Density, formation energy and mean nearest-neighbour distance of crystals of space group C2/m that contain carbon

The density, formation energy and mean nearest-neighbour distance shown below were computed for 11 crystals of space group C2/m that contain carbon using PET-OMAD-S in UPET 0.3.1.

\begin{tabular}{lrrr}
\hline
crystal & density (g/cm³) & formation energy (eV/atom) & mean nearest-neighbour distance (Å) \\
\hline
W6C5 & 16.34 & 0.05 & 2.14 \\
Hf6CN5 & 13.86 & -1.82 & 2.24 \\
Ta6SiC5 & 13.68 & -0.40 & 2.20 \\
Hf3CN2 & 13.66 & -1.69 & 2.25 \\
Hf2TaC3 & 13.54 & -0.96 & 2.25 \\
Ta2NbC3 & 12.38 & -0.67 & 2.21 \\
Hf6Al2CN & 11.44 & -0.84 & 2.36 \\
Ta2Nb3WC6 & 11.41 & -0.52 & 2.20 \\
Zr3Ti2VC6 & 6.16 & -0.81 & 2.19 \\
Ge3SnC4 & 6.03 & 0.56 & 1.79 \\
Si5C & 2.51 & 0.38 & 2.11 \\
\hline
\end{tabular}

The highest formation energy in the table belongs to Ge3SnC4 (0.56 eV/atom), and the lowest to Hf6CN5 (−1.82 eV/atom). Crystals with a higher formation energy tend to have a smaller mean nearest-neighbour distance. Among the departures from this tendency is Hf6Al2CN. Its formation energy of −0.84 eV/atom exceeds the −1.82 eV/atom of Hf6CN5, whereas its mean nearest-neighbour distance (2.36 Å) is larger than the 2.24 Å found for Hf6CN5. The mean formation energy is −1.45 eV/atom among the 3 crystals that contain nitrogen and −0.30 eV/atom among the remaining ones.